Table of lattice parameter a, formation energy and density: crystals with the cubic Laves structure

For this sheet I ran PET-OMat-S calculations in UPET on 14 crystals with the cubic Laves structure. The table gives the resulting lattice parameter a, formation energy and density. The mean atomic mass is not a result of my calculations. It follows directly from the formula.

| crystal | a (Å) | formation energy (eV/atom) | mean atomic mass (u) | density (g/cm³) |
|---|---|---|---|---|
| Au2P | 7.73 | 0.61 | 142 | 12.24 |
| SrCo2 | 7.46 | 0.38 | 68 | 6.57 |
| Hg2Bi | 8.67 | 0.23 | 203 | 12.42 |
| In2Bi | 8.92 | 0.14 | 146 | 8.21 |
| TiV2 | 7.11 | 0.07 | 50 | 5.53 |
| Hg2Pb | 8.76 | 0.07 | 203 | 12.04 |
| ZrTa2 | 7.87 | 0.07 | 151 | 12.35 |
| ZrV2 | 7.35 | 0.04 | 64 | 6.47 |
| HfV2 | 7.31 | 0.02 | 93 | 9.53 |
| HfW2 | 7.62 | -0.15 | 182 | 16.42 |
| LuFe2 | 7.13 | -0.17 | 96 | 10.51 |
| GdNi2 | 7.18 | -0.40 | 92 | 9.85 |
| HfAl2 | 7.47 | -0.44 | 77 | 7.42 |
| SrPt2 | 7.88 | -0.87 | 159 | 12.99 |

Crystals with a higher mean atomic mass mostly have a larger lattice parameter a as well. Not every pair follows this. For LuFe2 the mean atomic mass is 96 u and for SrCo2 it is 68 u, so LuFe2 has the higher mean atomic mass, yet the lattice parameter a of LuFe2, 7.13 Å, is smaller than that of SrCo2, 7.46 Å.

Averaged over the 3 crystals that contain vanadium, the lattice parameter a is 7.26 Å. The remaining crystals average 7.88 Å. When I follow one element down its group, the lattice parameter a does not move consistently up or down: TiV2 7.11 Å, ZrV2 7.35 Å, HfV2 7.31 Å.